Films that contain silicon: minimum direct gap, electron affinity and ionisation energy

This table collects calculated minimum direct gap, electron affinity and ionisation energy for 11 films that contain silicon, obtained with HSE06@PBE as implemented in GPAW 26.7.0. The crystal structures were relaxed with r2SCAN before these calculations.

| crystal | crystal structure | film | minimum direct gap (eV) | electron affinity (eV) | ionisation energy (eV) |
|---|---|---|---|---|---|
| SnSiO4(010) | Cmmm | 12.9 Å | 3.483 | 5.17 | 8.6 |
| SiGe(110) | zinc blende | 15.9 Å, H-capped | 1.516 | 3.27 | 4.8 |
| Si3Ge(110) | Pmma | 6.9 Å, H-capped | 2.606 | 3.26 | 5.8 |
| Si2Ge(100) | Imm2 | 7.8 Å, H-capped | 1.886 | 3.11 | 5.0 |
| ZrSiO4(110) | I4_1/amd | 4.7 Å | 5.907 | 3.10 | 9.0 |
| Si5Sn(11-20) | P3m1 | 6.0 Å, H-capped | 2.105 | 3.09 | 5.2 |
| SiSn(11-20) | wurtzite | 8.5 Å, H-capped | 2.345 | 3.00 | 5.1 |
| Sr2HfSiO6(110) | Fm-3m | 5.5 Å | 3.037 | 2.85 | 5.9 |
| Si2N2O(110) | Cmc2_1 | 4.7 Å | 5.060 | 2.83 | 7.7 |
| SiGe5(100) | I-4m2 | 6.0 Å, H-capped | 2.139 | 2.82 | 4.9 |
| Li2SiO3(110) | Cmc2_1 | 4.7 Å | 5.442 | 1.47 | 6.9 |

In general, a higher ionisation energy goes with a larger minimum direct gap in this table, though not in every case. This does not hold for SnSiO4(010) and Li2SiO3(110). The ionisation energy of SnSiO4(010) is higher (8.6 eV against 6.9 eV), while its minimum direct gap is smaller (3.483 eV against 5.442 eV). Averaged over the 5 crystals that contain oxygen, the minimum direct gap is 4.586 eV, compared with 2.099 eV for the rest.